### Band gap and electron affinity for a set of films with (11-20) faces

I ran PBE0@PBE calculations in GPAW for 11 films with (11-20) faces. The table gives the resulting band gap and electron affinity for each of them. The crystal structures come from an earlier relaxation with r2SCAN.

```
crystal          crystal structure    film  band gap (eV)  electron affinity (eV)
NaInSe2(11-20)                R-3m   7.9 Å            3.3                    3.06
Al2GaAs3(11-20)               P3m1   4.0 Å            3.3                    3.05
KBiS2(11-20)                  R-3m  10.2 Å            2.5                    2.64
ZnCdTe2(11-20)                P3m1  13.3 Å            2.9                    3.22
Al2InP3(11-20)                P3m1   8.0 Å            2.8                    3.56
MgZnSe2(11-20)                P3m1  10.4 Å            4.0                    3.02
GaAs(11-20)               wurtzite  10.2 Å            2.5                    3.27
Zn2CdSe3(11-20)               P3m1   4.1 Å            3.9                    3.00
Cs2PtC2(11-20)               P-3m1  11.5 Å            2.3                    0.71
Cs2O(11-20)                   R-3m   8.3 Å            2.7                    0.86
Cd2TeSe(11-20)                P3m1   6.7 Å            3.1                    3.39
```

The largest electron affinity in the table belongs to Al2InP3(11-20) (3.56 eV), the smallest to Cs2PtC2(11-20) (0.71 eV). I find no clear connection between electron affinity and band gap among these crystals. The electron affinity of Al2GaAs3(11-20) (3.05 eV) is close to that of MgZnSe2(11-20) (3.02 eV). Their band gaps, 3.3 eV and 4.0 eV, differ clearly.